Calculated defect formation energy and density of states near the Fermi level for point defects in crystals that contain tin

Using the unnamed code at the PBEsol level, we computed the defect formation energy and density of states near the Fermi level of 13 point defects in crystals that contain tin. The table collects these results.

| crystal | crystal structure | defect | defect formation energy (eV) | DOS within 0.4 eV of the Fermi level (states/eV per atom) |
|---|---|---|---|---|
| CuAg5Sn2 | Pmm2 | O interstitial, cell of 33 atoms | −0.41 | 0.27 |
| CoAu5Sn6 | P-3m1 | Co interstitial, cell of 37 atoms | 0.07 | 0.47 |
| SiGeSn2 | P3m1 | Si-on-Sn antisite (next to 3 Ge and 1 Si), cell of 32 atoms | 0.10 | 0.17 |
| Cu3Ag3Sn2 | Pm | Ag vacancy (site 2 of 3), cell of 31 atoms | 0.34 | 0.28 |
| La2Ni2Sn | P4/mbm | Ni vacancy, cell of 29 atoms | 0.40 | 0.74 |
| LaSn3 | Cu3Au type | La interstitial, cell of 33 atoms | 0.47 | 0.53 |
| InAg6Sn | P4/mmm | Ag vacancy (site 1 of 2), cell of 31 atoms | 0.60 | 0.32 |
| Ag4SnBi | F-43m | Sn vacancy, cell of 23 atoms | 0.84 | 0.35 |
| Ti3Sn | Cu3Au type | Ti vacancy, cell of 31 atoms | 1.19 | 1.46 |
| Pt2Sn3 | P6_3/mmc | Sn vacancy (6-fold site), cell of 29 atoms | 1.28 | 0.38 |
| CuAu5Sn6 | R-3 | N interstitial, cell of 25 atoms | 1.82 | 0.37 |
| TaSn2SeS5 | – | Sn vacancy, sheet, cell of 35 atoms | 3.19 | 0.15 |
| YSn3 | Cu3Au type | Sn interstitial, cell of 33 atoms | 3.88 | 0.52 |

No crystal in the table exceeds the Sn interstitial in YSn3 in defect formation energy (3.88 eV), and none falls below the O interstitial in CuAg5Sn2 (−0.41 eV). The density of states near the Fermi level does not follow the defect formation energy in any recognisable way in this set. The defects are neutral, and their energies are for atoms exchanged with the pure elements.